Here are formation energy, mean nearest-neighbour distance and density for 9 crystals that contain nickel. The calculations used PET-OMat-S and were carried out in UPET 0.3.1.

| crystal | structure | formation energy (eV/atom) | mean nearest-neighbour distance (Å) | density (g/cm³) |
|---|---|---|---|---|
| NiCu3 | R-3m | 0.0019 | 2.52 | 9.0 |
| MnNi2Pt | R-3m | −0.0217 | 2.52 | 11.9 |
| Mn4Ni5Pt | P4/mmm | −0.0679 | 2.50 | 9.5 |
| Ni2CuSn | P3m1 | −0.1070 | 2.56 | 9.3 |
| CoNiSi2Ge2 | P4mm | −0.2796 | 2.37 | 6.2 |
| CoNiSiGe | P2_1 | −0.3273 | 2.35 | 7.6 |
| CoNi2PdSi8 | Cm | −0.3487 | 2.34 | 5.1 |
| Ti3NiSi4 | Pm | −0.5394 | 2.43 | 4.6 |
| Ni3Pd3Si2Ge | P-6 | −0.5664 | 2.39 | 8.8 |

The formation energy ranges from −0.5664 eV/atom for Ni3Pd3Si2Ge to 0.0019 eV/atom for NiCu3. A higher formation energy tends to go with a higher density. NiCu3 and Mn4Ni5Pt run against this tendency. The formation energy of NiCu3 is higher, at 0.0019 eV/atom against −0.0679 eV/atom. Yet its density is lower, at 9.0 g/cm³ against 9.5 g/cm³. CoNiSi2Ge2 and Ni3Pd3Si2Ge likewise break the pattern. The formation energy is higher for CoNiSi2Ge2 (−0.2796 eV/atom) than for Ni3Pd3Si2Ge (−0.5664 eV/atom). The density of CoNiSi2Ge2 (6.2 g/cm³) is still lower than that of Ni3Pd3Si2Ge (8.8 g/cm³). The mean formation energy is −0.4123 eV/atom for the 5 crystals that contain silicon. For the remaining crystals it is −0.0487 eV/atom.